The following table holds effective hole mass and minimum direct gap of 11 crystals that contain oxygen, as computed with PBEsol+U in VASP. The structures come from an earlier relaxation with PBE, a different method from the one used here. The mean atomic mass is not a calculated result. It follows directly from the formula.

| crystal | structure | hole mass (mₑ) | mean atomic mass (u) | minimum direct gap (eV) |
|---|---|---|---|---|
| AlBO3 | R-3c | 1.264 | 17 | 5.8 |
| ScBO3 | R-3c | 1.652 | 21 | 4.1 |
| YNbO4 | Cmmm | 2.325 | 41 | 2.4 |
| ZrHfGe2O8 | Pm | 1.784 | 45 | 1.7 |
| MgZn2Cd3O6 | Cm | 0.349 | 49 | 0.4 |
| HfGeO4 | I4_1md | 1.759 | 53 | 1.7 |
| LaSc2BiO6 | R32 | 3.836 | 53 | 1.8 |
| Lu2AlGaO6 | R3 | 2.323 | 54 | 4.1 |
| LaGa2BiO6 | R32 | 1.498 | 58 | 2.4 |
| BaSn2PbO6 | Amm2 | 1.530 | 68 | 1.3 |
| Hg3WPb3Sb2O14 | P321 | 1.564 | 82 | 1.7 |

Comparing the effective hole mass with the minimum direct gap across the table reveals no clear pattern. Among these crystals, LaSc2BiO6 shows the largest effective hole mass (3.836 mₑ), while MgZn2Cd3O6 shows the smallest (0.349 mₑ). These results do not settle whether all the crystals can be made. A few of them exist only on paper.